Table: density and volume per atom of crystals of space group P4/mmm

For 15 crystals of space group P4/mmm, the table lists density and volume per atom. These are calculated values, obtained with revTPSS in VASP. The mean atomic mass follows from the formula alone and needs no calculation of this kind.

| crystal | density (g/cm³) | volume per atom (Å³) | mean atomic mass (u) |
|---|---|---|---|
| Ba2SeS | 4.603 | 34.785 | 96.4 |
| Li2BiSbS4 | 4.751 | 20.660 | 59.1 |
| SrZrAl2O6 | 5.404 | 10.104 | 32.9 |
| Ge4Se3S | 5.415 | 21.448 | 69.9 |
| Sn4Se3S | 5.918 | 26.087 | 93.0 |
| MgCdO2 | 5.948 | 11.775 | 42.2 |
| Ba2ZrTiO6 | 6.080 | 13.923 | 51.0 |
| TiNbC2 | 6.419 | 10.658 | 41.2 |
| AlGaCo2 | 7.878 | 11.307 | 53.6 |
| Pb4Se3S | 8.035 | 28.359 | 137.2 |
| Al2RhRu | 8.128 | 13.174 | 64.5 |
| TiSnPb2O6 | 8.712 | 12.903 | 67.7 |
| ScTaPb2O6 | 9.086 | 13.456 | 73.6 |
| Fe3Co2Pt | 11.182 | 11.892 | 80.1 |
| TaRu3W4 | 16.845 | 15.027 | 152.4 |

The table suggests that the mean atomic mass tends to be higher in crystals whose volume per atom is larger, at least as a rule. Take Li2BiSbS4 and Fe3Co2Pt, which do not fit: the volume per atom of Li2BiSbS4 is larger (20.660 Å³, against 11.892 Å³ for Fe3Co2Pt), whilst its mean atomic mass is lower (59.1 u, against 80.1 u). Split the table into the 4 crystals that contain selenium and the rest, and the mean volume per atom is 27.670 Å³ in the first group and 13.171 Å³ in the second.